**A table of density of states near the Fermi level and surface energy for films that contain aluminium**

The table below lists the density of states near the Fermi level and surface energy of 10 films that contain aluminium, all calculated with PBEsol in the unnamed code.

\begin{tabular}{lrrrr}
\hline
crystal & crystal structure & film & DOS within 0.2 eV of the Fermi level (states/eV per atom) & surface energy (J/m²) \\
\hline
Sr2AlO4(001) & I4/mmm & 6.2 Å & 1.085 & 0.631 \\
BaAl4(100) & I4/mmm & 9.0 Å & 0.491 & 0.912 \\
Y2Al3SiSn(010) & Cm & 6.2 Å & 0.626 & 1.232 \\
Al5Cu4Ag(010) & Cm & 6.1 Å & 0.319 & 1.363 \\
ThAl2(11-20) & P6/mmm & 11.0 Å & 0.633 & 1.577 \\
AlNiCu(110) & I4mm & 10.3 Å & 0.508 & 1.669 \\
Al2CuRh(010) & C2/m & 7.1 Å & 0.548 & 1.843 \\
TaAl3(100) & I4/mmm & 15.3 Å & 0.328 & 2.147 \\
TaAl5Rh4(110) & P4/mmm & 6.2 Å & 0.664 & 2.194 \\
TaAlCo2(110) & Heusler & 8.3 Å & 0.855 & 2.407 \\
\hline
\end{tabular}

There is no obvious tendency connecting surface energy and density of states near the Fermi level in this table, so one cannot be used to guess the other. At one end of the range is Sr2AlO4(001), whose density of states near the Fermi level is highest in the table at 1.085 states/eV per atom, and at the other end is Al5Cu4Ag(010), whose density of states near the Fermi level is lowest, at 0.319 states/eV per atom.